Bulk modulus, volume per atom, Young's modulus and minimum optical phonon frequency of crystals of three elements

The bulk modulus, volume per atom, Young's modulus and minimum optical phonon frequency given here for 10 crystals of three elements were calculated, with LDA as the method and SIESTA as the code.

```
crystal          bulk modulus (GPa)  volume per atom (Å³)  Young's modulus (GPa)  min. optical phonon at Γ (cm⁻¹)
NiPtMo (Imm2)                   308                 13.21                  346.2                              151
NbNiPt (Imm2)                   267                 13.90                  247.4                              144
CuAg2Sn (Pmm2)                  121                 16.48                   96.9                               77
WPCl (P-6m2)                     76                 16.38                  107.7                               33
TiSnF6 (Fm-3m)                   67                 18.63                   43.5                              −46
GaAlSb2 (P-4m2)                  56                 28.48                   80.4                               58
CdSn5O6 (Cm)                     55                 16.65                   61.4                               58
HfPtS4 (P2/m)                    49                 18.90                   75.0                              −98
PtSnS4 (C2/m)                    49                 19.66                   75.3                               97
Be2PI (P3m1)                     48                 19.25                   69.5                               69
```

In most cases, the crystal with the larger volume per atom has the lower bulk modulus. An example that does not fit is GaAlSb2, whose volume per atom (28.48 Å³) is larger than that of HfPtS4 (18.90 Å³), although its bulk modulus (56 GPa) is higher than that of HfPtS4 (49 GPa).

Averaged over the 4 crystals that contain platinum, the bulk modulus is 168 GPa. For the rest it is 70 GPa. NiPtMo has the highest bulk modulus in the table, 308 GPa, and Be2PI the lowest, 48 GPa.

In the phonon table, negative frequencies are how the code reports imaginary frequencies. An imaginary frequency means the structure is not stable in this form.